Calculations with PBEsol in Quantum ESPRESSO gave the Drude plasma energy, basal-plane product of resistivity and mean free path and Fermi velocity of 9 crystals that contain copper, which are collected in the table.

| crystal | structure | Drude plasma energy (eV) | basal-plane product of resistivity and mean free path (×10⁻¹⁶ Ω m²) | mean Fermi velocity (×10⁵ m/s) |
|---|---|---|---|---|
| CuPtIrRu | P3m1 | 6.3 | 5.3 | 4.14 |
| CuRu3 | P-6m2 | 6.6 | 5.5 | 5.10 |
| TaAlNiCu | P4mm | 6.1 | 6.0 | 4.53 |
| CuPt | R-3m | 7.1 | 6.5 | 7.46 |
| CuSn2 | CdI2 type | 9.1 | 7.0 | 10.92 |
| CuAuPd2 | P3m1 | 5.7 | 7.2 | 4.21 |
| Nb2CuRu | P4/mmm | 5.0 | 7.9 | 3.33 |
| Ta2CuRu | I4/mmm | 5.7 | 8.1 | 4.75 |
| ZrCu | P4/nmm | 5.0 | 9.6 | 4.97 |

A higher Drude plasma energy mostly goes together with a smaller basal-plane product of resistivity and mean free path in this table. Against the tendency, CuSn2 shows a higher Drude plasma energy than CuPtIrRu (9.1 eV against 6.3 eV) together with a larger basal-plane product of resistivity and mean free path (7.0 ×10⁻¹⁶ Ω m² against 5.3 ×10⁻¹⁶ Ω m²).